# Calculated elastic constant C44, elastic constant C13 and elastic constant C12 of crystals that contain strontium

Calculations with VASP at the PBEsol level yielded the elastic constant C44, elastic constant C13 and elastic constant C12 reported below for 15 crystals that contain strontium.

| crystal | structure | C44 (GPa) | C13 (GPa) | C12 (GPa) |
|---|---|---|---|---|
| SrSbH | R3m | 22.97 | 20.9 | 18.7 |
| BaSrCl4 | P4/mmm | 9.73 | 22.1 | 31.1 |
| SrGaSiH | P3m1 | 44.18 | 24.5 | 35.8 |
| SrMgTe2 | R-3m | 26.95 | 28.9 | 27.1 |
| BaSrCdAs2 | P3m1 | 23.17 | 29.2 | 35.6 |
| SrMoS4 | I4_1/a | 12.31 | 29.5 | 30.9 |
| SrGe2 | CdI2 type | 40.42 | 31.1 | 36.2 |
| Sr2Cu2SeSF2 | P4mm | 39.69 | 52.3 | 33.1 |
| Sr2NbSnO6 | P4/mmm | 65.47 | 54.6 | 33.9 |
| SrRh2Ge2 | I4/mmm | 64.24 | 59.8 | 82.0 |
| SrPd2O6 | P-31m | 37.06 | 67.4 | 106.2 |
| SrCu5 | P6/mmm | 44.55 | 76.2 | 67.3 |
| SrHf2SnO6 | P4/mmm | 71.07 | 85.3 | 87.2 |
| Sr2HfTiO6 | P4/mmm | 95.75 | 88.2 | 129.1 |
| SrHfCu10 | P6/mmm | 45.48 | 91.9 | 91.6 |

Of all entries, Sr2HfTiO6 shows the highest elastic constant C12, 129.1 GPa, and SrSbH the lowest, 18.7 GPa. A higher elastic constant C13 is mostly found in crystals whose elastic constant C12 is also higher.

This trend does not hold for every pair, however. Of SrGaSiH and SrMoS4, SrGaSiH has the higher elastic constant C12 (35.8 GPa against 30.9 GPa), yet its elastic constant C13 (24.5 GPa) is lower than that of SrMoS4 (29.5 GPa). For the 3 crystals that contain hafnium, the mean elastic constant C12 amounts to 102.6 GPa, whereas the other crystals have a mean of 44.8 GPa.